Computed values of density of states near the Fermi level and Fermi velocity for crystals of two elements

For 8 crystals of two elements, the density of states near the Fermi level and Fermi velocity were obtained from PBE calculations carried out with GPAW 26.7.0, and the results are collected in the following table. Unlike the other columns, the mean atomic mass is determined by the formula alone and was not calculated.

| crystal | DOS within 0.2 eV of the Fermi level (states/eV per atom) | mean atomic mass (u) | mean Fermi velocity (×10⁵ m/s) |
|---|---|---|---|
| Ti3Nb (Amm2) | 1.6 | 59.1 | 2.65 |
| PtIr (C2/m) | 1.3 | 193.7 | 3.83 |
| Fe2P (antifluorite) | 1.1 | 47.6 | 3.14 |
| NbAl2 (P6/mmm) | 0.6 | 49.0 | 4.12 |
| NiTe2 (CdI2 type) | 0.6 | 104.6 | 5.59 |
| W3Mo (R-3m) | 0.5 | 161.9 | 7.53 |
| AlAs (rock salt) | 0.4 | 51.0 | 7.40 |
| GaIn (R-3m) | 0.4 | 92.3 | 13.47 |

As a rule, those crystals whose density of states near the Fermi level is higher have a Fermi velocity that is lower. Not every pair follows the trend. PtIr, whose density of states near the Fermi level is higher than that of Fe2P (1.3 states/eV per atom versus 1.1 states/eV per atom), has a Fermi velocity of 3.83 ×10⁵ m/s, which is higher than the 3.14 ×10⁵ m/s found for Fe2P.